Crystals that contain phosphorus: c-axis lattice thermal conductivity at 300 K and elastic constant C33

This table holds calculated c-axis lattice thermal conductivity at 300 K and elastic constant C33 for 8 crystals that contain phosphorus. The method was PBEsol, and the unnamed program.

```
crystal      structure  c-axis lattice thermal conductivity at 300 K (W/(m K))  C33 (GPa)
AlGa5As2P4        P3m1                                                      13        172
Al6SbAs3P2        P3m1                                                      12        148
Al2Ga4Sb3P3       P3m1                                                       8        144
Ga7Sb2As2P3        R3m                                                       9        140
Al3SbAsP          P3m1                                                      18        135
In2AsP            P3m1                                                      31        116
Ga4SbAsP2        I-42m                                                      22        112
Cu2AgPSe4        I-42m                                                       1         80
```

Of all entries, AlGa5As2P4 has the highest elastic constant C33 (172 GPa) and Cu2AgPSe4 the lowest (80 GPa). In this table the elastic constant C33 and the c-axis lattice thermal conductivity at 300 K show no clear relation. The mean elastic constant C33 is 150 GPa among the 4 crystals that contain aluminium and 112 GPa among the remainder.